Here we compare 12 point defects in crystals that contain nitrogen by their change in volume per atom and distance to the site's neighbours. All values come from calculations with LDA in GPAW.

| crystal | crystal structure | defect | change in volume (%) | mean distance to neighbours (Å) |
|---|---|---|---|---|
| Zr5TiN6 | P-6m2 | 20% Nb | -2.199 | 2.1878 |
| Al2PN | R3m | 25% Ge | -0.572 | 2.3715 |
| Ta2VN3 | P-6 | 25% Nb, −2.25% biaxial strain in the (0001) plane | -0.126 | 2.0962 |
| TaWN2 | P3m1 | 25% Mo | 0.208 | 2.0360 |
| Ba3AsN | Pm-3m | 25% Te | 0.665 | 3.8556 |
| Zr2HfN3 | P-3m1 | 8.33% F | 0.925 | 2.3829 |
| HfTi4VN6 | P3m1 | 16.7% O | 1.067 | 2.1788 |
| ZrN | I4/mmm | 25% C, −3% biaxial strain in the (001) plane | 1.070 | 2.2396 |
| BN | P-6m2 | 12.5% C | 1.364 | 1.4827 |
| CuAsN2 | I-42d | Sn-doped, cell of 32 atoms | 2.051 | 2.0234 |
| ZrHfN2 | P-6m2 | 25% C | 2.066 | 2.2513 |
| InN | wurtzite | 25% O | 2.297 | 2.1825 |

The change in volume per atom ranges from -2.199 % for Zr5TiN6 with 20% Nb to 2.297 % for InN with 25% O. Across the table, the change in volume per atom and the distance to the site's neighbours vary without any evident connection.